Density of states near the Fermi level, lattice parameter a and formation energy in crystals of space group P3m1 that contain antimony

This table covers 8 crystals of space group P3m1 that contain antimony. It shows density of states near the Fermi level, lattice parameter a and formation energy. Each value is an r2SCAN result from GPAW 26.7.0. Not all of these crystals may be possible to make. The calculations do not settle this, and some exist only on paper.

```
crystal	DOS within 0.2 eV of the Fermi level (states/eV per atom)	a (Å)	formation energy (eV/atom)
AlIn2SbP2	0.0	4.21	-0.313
AlInSbP	0.0	4.26	-0.351
Ga2InBi2Sb	0.0	4.53	-0.112
Al3Sb2N	0.2	3.96	-0.078
AlIn2SbN2	0.2	3.27	-0.231
InBSb2	0.2	4.10	0.358
InBSbP	0.3	3.20	-0.043
PdPtSbI	0.5	4.08	-0.208
```

Ga2InBi2Sb has the largest lattice parameter a in the table, at 4.53 Å. InBSbP has the smallest lattice parameter a, at 3.20 Å. In most cases, the density of states near the Fermi level is lower when the lattice parameter a is larger. This is a tendency, not a law. Not every crystal fits. PdPtSbI has a larger lattice parameter a than AlIn2SbN2 (4.08 Å against 3.27 Å), but a higher density of states near the Fermi level (0.5 states/eV per atom against 0.2 states/eV per atom). InBSb2 and PdPtSbI have nearly the same lattice parameter a, 4.10 Å and 4.08 Å. Their density of states near the Fermi level differs clearly: 0.2 states/eV per atom against 0.5 states/eV per atom.